Using PBE+D3(BJ) as implemented in VASP, we computed the effective electron mass, density, shear modulus and bulk modulus of 7 crystals of space group Cm that contain sulfur. The table below summarizes these values.

```
crystal    electron mass (mₑ)  density (g/cm³)  shear modulus (GPa)  bulk modulus (GPa)
WMo3S8                  0.648             5.85                46.23               62.50
In4Te2SeS               0.077             5.43                13.20               24.83
Sn4Se5S3                0.401             5.42                20.85               34.53
Ga4Te2SeS               0.315             5.07                17.40               29.30
ZnSnS2                  0.261             4.89                21.73               36.94
BeSnS2                  0.476             4.05                18.52               29.22
Al4Te2SeS               0.343             3.69                15.50               27.90
```

The values of the bulk modulus span from 24.83 GPa, found for In4Te2SeS, to 62.50 GPa, found for WMo3S8. There is a broad tendency for the shear modulus to be higher in crystals whose bulk modulus is higher.

Compare Ga4Te2SeS with BeSnS2. The bulk modulus is higher for Ga4Te2SeS (29.30 GPa against 29.22 GPa), but the shear modulus of Ga4Te2SeS is lower (17.40 GPa against 18.52 GPa). Averaged over the 4 crystals that contain selenium, the bulk modulus is 29.14 GPa, compared with 42.89 GPa for the remaining ones. Going down the group in the series Al4Te2SeS 27.90 GPa, Ga4Te2SeS 29.30 GPa, In4Te2SeS 24.83 GPa, the bulk modulus rises at some steps and falls at others.